Tabulated are calculated volume per atom, density and band gap (PBE+D4, CP2K) for 9 crystals that contain sodium. The column of mean atomic mass follows directly from each formula.

```
crystal,volume per atom (Å³),density (g/cm³),mean atomic mass (u),band gap (eV)
NaLiCl2 (P4/mmm),20.0,2.1,25.2,5.442
NaIO3 (P2_13),16.1,4.1,39.6,3.173
NaGaCuS3 (Imm2),18.1,3.9,42.1,0.000
K2NaBiF6 (P4/mmm),19.6,3.6,42.4,3.316
NaAg2PS4 (I-42m),21.9,3.8,49.7,1.499
NaAg2PS4 (P-42c),22.2,3.7,49.7,1.324
NaLiAg8Cl10 (P-1),21.0,4.9,62.4,1.285
NaAg4Cl5 (C2/m),21.5,4.9,63.2,1.250
Rb3NaBr4 (Pm-3m),39.4,3.2,74.9,3.745
```

Where the band gap is larger, the density is usually lower. An exception is NaIO3: its band gap is larger than that of NaAg2PS4 (P-42c) (3.173 eV against 1.324 eV), yet its density is higher (4.1 g/cm³ against 3.7 g/cm³). The 4 crystals that contain silver have a mean density of 4.3 g/cm³, against 3.4 g/cm³ for the rest. With PBE+D4, calculated band gaps usually come out smaller than measured.